# Estimated Vickers hardness and maximum zone-centre phonon frequency without LO shift of crystals that contain carbon

We calculated the estimated Vickers hardness and maximum zone-centre phonon frequency without LO shift of 7 crystals that contain carbon. The method was PET-OMat-S. The program was UPET 0.3.1. The results are collected in the table below.

```
crystal    structure  estimated Vickers hardness (GPa)  max. phonon at Γ, no LO shift (cm⁻¹)
Si3Ge8C           Pm                              7.30                                574.05
Ge13C3            Cm                              7.26                                609.88
Si14GeC        P-4m2                              9.30                                611.64
Si10GeC           Cm                              8.60                                622.87
Si4GeC3        P-43m                             17.14                                662.48
Si5GeSnC5         P3                             19.47                                756.04
InSiCN          P3m1                             16.06                                795.53
```

Let us start with the maximum zone-centre phonon frequency without LO shift. InSiCN has the highest maximum zone-centre phonon frequency without LO shift in the table, at 795.53 cm⁻¹. Si3Ge8C has the lowest, at 574.05 cm⁻¹. Now compare the estimated Vickers hardness with the maximum zone-centre phonon frequency without LO shift. Crystals with a higher estimated Vickers hardness mostly have a higher maximum zone-centre phonon frequency without LO shift as well. This is a tendency, not a strict rule. Not every crystal follows this trend. Compare Si3Ge8C with Ge13C3. Si3Ge8C has the higher estimated Vickers hardness of the two, 7.30 GPa against 7.26 GPa. Yet its maximum zone-centre phonon frequency without LO shift is lower, 574.05 cm⁻¹ against 609.88 cm⁻¹.